Below are 8 crystals of space group Pmmm with their lattice parameter b, mean nearest-neighbour distance and formation energy. All values are calculated: PBE+D3(BJ), run in the unnamed code.

```
crystal	b (Å)	mean nearest-neighbour distance (Å)	formation energy (eV/atom)
Ag2SiPbO4	4.551	2.135	-0.8145
K2SiPbO4	4.360	2.115	-1.3454
Cu2SiPbO4	4.594	2.075	-0.8580
Na2SiPbO4	4.358	2.070	-1.5265
Li2SiPbO4	4.214	1.950	-1.7329
Se3O4	6.063	1.912	-0.2058
TaSbH8	4.949	1.694	0.3199
S3O4	5.819	1.646	0.0073
```

TaSbH8 has the highest formation energy in the table, 0.3199 eV/atom. Li2SiPbO4 has the lowest, -1.7329 eV/atom. Where the formation energy is higher, the lattice parameter b is mostly larger as well.

One exception: TaSbH8 has a higher formation energy than Se3O4, 0.3199 eV/atom against -0.2058 eV/atom, but its lattice parameter b is smaller, 4.949 Å against 6.063 Å. I split the table: 5 crystals contain lead, with a mean formation energy of -1.2555 eV/atom. The rest have a mean of 0.0405 eV/atom. Li2SiPbO4 -1.7329 eV/atom, Na2SiPbO4 -1.5265 eV/atom, K2SiPbO4 -1.3454 eV/atom: one element moves down the periodic table, and the formation energy goes up at each step.